For 16 crystals of four elements I calculated density and volume per atom with PBE. The runs were done in GPAW 26.7.0, and the results are in the table.

\begin{tabular}{lrrr}
\hline
crystal & structure & density (g/cm³) & volume per atom (Å³) \\
\hline
ZrHfTi2O8 & P1 & 6.26 & 10.9 \\
SrTi2PbO6 & P4/mmm & 6.52 & 12.4 \\
ZrHf2C2N & I4mm & 10.80 & 12.5 \\
HfTa4NbC4 & C2/m & 13.18 & 13.1 \\
W2MoSi5Ge & P1 & 8.97 & 13.9 \\
Ba2TiSnO6 & P4mm & 6.38 & 14.0 \\
Zn3AlPt3Pb & Amm2 & 12.54 & 16.8 \\
LiMg2In2Pd3 & P-4m2 & 7.28 & 17.2 \\
Ba2WTeO8 & I-4 & 5.63 & 17.6 \\
NiAgAsBr & R3m & 6.58 & 20.3 \\
Al2In4Sb3N3 & Cm & 5.93 & 21.5 \\
Cd6Te2SeS3 & P31m & 5.16 & 29.6 \\
LiHgSnSb2 & P-4m2 & 6.02 & 31.4 \\
CsLi2AuS2 & C2/m & 3.43 & 32.9 \\
CdPb2Te2Se & P3m1 & 5.79 & 41.2 \\
Cs2RbSn3I9 & P-3m1 & 4.15 & 49.4 \\
\hline
\end{tabular}

Density and volume per atom run against each other here: a higher density mostly comes with a smaller volume per atom. Compare Zn3AlPt3Pb with ZrHfTi2O8: density 12.54 g/cm³ against 6.26 g/cm³, so Zn3AlPt3Pb has the higher density. Its volume per atom, 16.8 Å³, is still larger than the 10.9 Å³ of ZrHfTi2O8. Why is Zn3AlPt3Pb denser than ZrHfTi2O8 with a larger volume per atom? The average atomic mass is 126.9 u for Zn3AlPt3Pb and 41.1 u for ZrHfTi2O8, and density is that mass over the volume per atom. The mass term wins. The density of HfTa4NbC4 is the highest in the set (13.18 g/cm³), and that of CsLi2AuS2 is the lowest (3.43 g/cm³).

As a rule, PBE volumes are slightly above the measured ones, so the densities are slightly below.